Computed estimated Vickers hardness, density and longitudinal speed of sound of crystals that contain nitrogen

We report estimated Vickers hardness, density and longitudinal speed of sound of 11 crystals that contain nitrogen, all computed with PBEsol using the unnamed code.

| crystal | structure | estimated Vickers hardness (GPa) | density (g/cm³) | longitudinal speed of sound (km/s) |
|---|---|---|---|---|
| AlIn3P3N | P3m1 | 5 | 4.621 | 5.2 |
| AlGa5As3N3 | Pm | 8 | 5.472 | 5.7 |
| GaIn3N4 | Pm | 9 | 6.788 | 5.8 |
| Ga3In2AsN4 | P1 | 10 | 6.420 | 5.8 |
| Si2SnN4 | Pm | 11 | 4.559 | 7.3 |
| AlGa2In2N5 | I-4m2 | 12 | 6.099 | 6.7 |
| Al5AsN4 | I-4 | 13 | 3.602 | 8.7 |
| Al5GaN6 | P3m1 | 18 | 3.763 | 9.7 |
| Al2GaB3N6 | P3m1 | 21 | 3.999 | 10.5 |
| B2PN | Cm | 33 | 3.243 | 12.8 |
| BN | wurtzite | 59 | 3.507 | 16.1 |

Where the estimated Vickers hardness is higher, the longitudinal speed of sound is usually higher too. AlGa2In2N5 and Si2SnN4 run against this trend. The estimated Vickers hardness of AlGa2In2N5 is higher (12 GPa against 11 GPa), but its longitudinal speed of sound is lower (6.7 km/s against 7.3 km/s). Averaged over the 3 crystals that contain boron, the longitudinal speed of sound is 13.1 km/s. The remaining crystals average 6.9 km/s.